**Overview of formation energy, density and mean nearest-neighbour distance in crystals of space group P2_1/c**

For this table we calculated the formation energy, density and mean nearest-neighbour distance of 11 crystals of space group P2_1/c, using MACE-MPA-0 as implemented in MACE.

<table>
<tr><th>crystal</th><th>formation energy (eV/atom)</th><th>density (g/cm³)</th><th>mean nearest-neighbour distance (Å)</th></tr>
<tr><td>TaRuO4</td><td>-1.9634</td><td>9.07</td><td>2.03</td></tr>
<tr><td>TaSN</td><td>-0.8911</td><td>8.95</td><td>2.26</td></tr>
<tr><td>TaRuSe4</td><td>-0.3546</td><td>8.37</td><td>2.52</td></tr>
<tr><td>Ag2Te</td><td>-0.0816</td><td>8.07</td><td>2.89</td></tr>
<tr><td>TaRuS4</td><td>-0.4975</td><td>6.76</td><td>2.39</td></tr>
<tr><td>TiSnO4</td><td>-2.3452</td><td>5.99</td><td>2.01</td></tr>
<tr><td>NbSbO4</td><td>-2.2111</td><td>5.27</td><td>1.95</td></tr>
<tr><td>K2Cd2O3</td><td>-1.2473</td><td>4.32</td><td>2.35</td></tr>
<tr><td>GeSe2O6</td><td>-1.2145</td><td>4.06</td><td>1.77</td></tr>
<tr><td>Y2Si2O7</td><td>-3.3930</td><td>3.92</td><td>1.76</td></tr>
<tr><td>SiP2O7</td><td>-2.3973</td><td>3.44</td><td>1.55</td></tr>
</table>

- The density spans from 3.44 g/cm³ for SiP2O7 up to 9.07 g/cm³ for TaRuO4.
- On the whole, density and mean nearest-neighbour distance rise together here: a higher density usually comes with a larger mean nearest-neighbour distance.
- The trend does not hold for TaRuO4 and Ag2Te. TaRuO4 has a higher density than Ag2Te (9.07 g/cm³ and 8.07 g/cm³). Its mean nearest-neighbour distance of 2.03 Å is still smaller than the 2.89 Å of Ag2Te.
- TaSN likewise does not follow the tendency when set against TaRuS4. With 8.95 g/cm³, its density is higher than the 6.76 g/cm³ of TaRuS4, while its mean nearest-neighbour distance is smaller, at 2.26 Å compared with 2.39 Å.